# Calculated heat capacity at 300 K and lattice parameter a for crystals of space group P-4m2

Here we look at 10 crystals of space group P-4m2. For each one the table gives heat capacity at 300 K and lattice parameter a, calculated with PET-OMAD-S using UPET 0.3.1.

| crystal | isobaric heat capacity at 300 K (J/(K·mol of atoms)) | a (Å) |
|---|---|---|
| TiAlN2 | 17.60 | 3.160 |
| AlBAs2 | 20.57 | 3.648 |
| Si5Ge3 | 21.28 | 3.896 |
| GaAlAs2 | 22.81 | 4.013 |
| ZnCd2HgS4 | 23.17 | 4.024 |
| MgHgS2 | 22.76 | 4.106 |
| AlInAs2 | 23.09 | 4.152 |
| ZnCd2HgSe4 | 24.08 | 4.213 |
| GaIn3As4 | 23.86 | 4.227 |
| ZnCd2HgTe4 | 24.38 | 4.508 |

Most crystals with a higher heat capacity at 300 K also have a larger lattice parameter a. This is a tendency, not a strict rule. The tendency does not hold everywhere. Take GaAlAs2 and MgHgS2. The heat capacity at 300 K of GaAlAs2 is 22.81 J/(K·mol of atoms) and that of MgHgS2 is 22.76 J/(K·mol of atoms), so GaAlAs2 has the higher heat capacity at 300 K. Even so, the lattice parameter a of GaAlAs2 is smaller than that of MgHgS2, 4.013 Å compared with 4.106 Å.